The following table gives calculated mean nearest-neighbour distance and density for 9 crystals that contain tin. The calculations used PBEsol and were carried out in GPAW 26.7.0. Note for newcomers: the mean atomic mass column comes from the chemical formula, not from the calculations.

```json
[
  {"crystal": "HfSiSn2O8 (C2/m)", "mean nearest-neighbour distance (Å)": 1.907, "mean atomic mass (u)": 47.67, "density (g/cm³)": 7.155},
  {"crystal": "Mn3SnC (Pm-3m)", "mean nearest-neighbour distance (Å)": 2.084, "mean atomic mass (u)": 59.11, "density (g/cm³)": 8.602},
  {"crystal": "Co3Sn2S2 (R-3m)", "mean nearest-neighbour distance (Å)": 2.287, "mean atomic mass (u)": 68.33, "density (g/cm³)": 7.564},
  {"crystal": "TiSnPb2S6 (Amm2)", "mean nearest-neighbour distance (Å)": 2.411, "mean atomic mass (u)": 77.33, "density (g/cm³)": 4.762},
  {"crystal": "Si3Ge4Sn3 (R3m)", "mean nearest-neighbour distance (Å)": 2.503, "mean atomic mass (u)": 73.09, "density (g/cm³)": 4.789},
  {"crystal": "Ge3Sn (Cc)", "mean nearest-neighbour distance (Å)": 2.523, "mean atomic mass (u)": 84.15, "density (g/cm³)": 6.000},
  {"crystal": "NiCuSn2 (P3m1)", "mean nearest-neighbour distance (Å)": 2.553, "mean atomic mass (u)": 89.91, "density (g/cm³)": 8.576},
  {"crystal": "SnBiSbS4 (I-4m2)", "mean nearest-neighbour distance (Å)": 2.754, "mean atomic mass (u)": 82.53, "density (g/cm³)": 5.531},
  {"crystal": "CdAg2Sn (F-43m)", "mean nearest-neighbour distance (Å)": 2.951, "mean atomic mass (u)": 111.72, "density (g/cm³)": 9.380}
]
```

The table shows a positive tendency between mean nearest-neighbour distance and mean atomic mass. A larger mean nearest-neighbour distance mostly comes with a higher mean atomic mass. A counterexample: Si3Ge4Sn3 (mean nearest-neighbour distance 2.503 Å, mean atomic mass 73.09 u) and TiSnPb2S6 (mean nearest-neighbour distance 2.411 Å, mean atomic mass 77.33 u). The mean nearest-neighbour distance of Si3Ge4Sn3 is larger, yet its mean atomic mass is lower. The largest mean nearest-neighbour distance in the table belongs to CdAg2Sn, and the smallest mean nearest-neighbour distance belongs to HfSiSn2O8.